The 7 point defects in crystals that contain gold in the table below are compared by their substitution energy, distance to the site's neighbours and change in volume per atom, which were computed with GPAW at the PBEsol level.

```
crystal	crystal structure	defect	substitution energy (eV)	mean distance to neighbours (Å)	change in volume (%)
InAuTe2	R3m	Pt-doped, cell of 28 atoms	-0.01	2.579	-0.966
ScAuSi	P-6m2	In-doped, cell of 24 atoms	1.96	2.614	1.532
Au	bcc	Ta-doped, cell of 32 atoms	0.08	2.804	-0.155
Ti3Au	Pm-3n	Ag-doped, cell of 32 atoms	1.48	2.833	0.156
ScAuSn	half-Heusler	Bi-doped, cell of 24 atoms	0.91	2.860	1.080
CuAu3	Cu3Au type	Pt-doped, cell of 32 atoms	0.36	2.862	0.656
LiAuSn2	P-3m1	Cd-doped, cell of 36 atoms	0.73	2.949	1.259
```

At 1.96 eV, the substitution energy of In-doped ScAuSi is the highest in the table, whereas Pt-doped InAuTe2 has the lowest substitution energy, with −0.01 eV. There is a tendency in the table for a larger change in volume per atom to go together with a higher substitution energy, even if not every crystal fits it. An example that breaks the trend is Cd-doped LiAuSn2, whose change in volume per atom of 1.259 % is larger than the 0.156 % of Ag-doped Ti3Au, but whose substitution energy of 0.73 eV is lower than the 1.48 eV of Ag-doped Ti3Au. The defects are taken to be neutral, and their energies are given for atoms exchanged with the pure elements.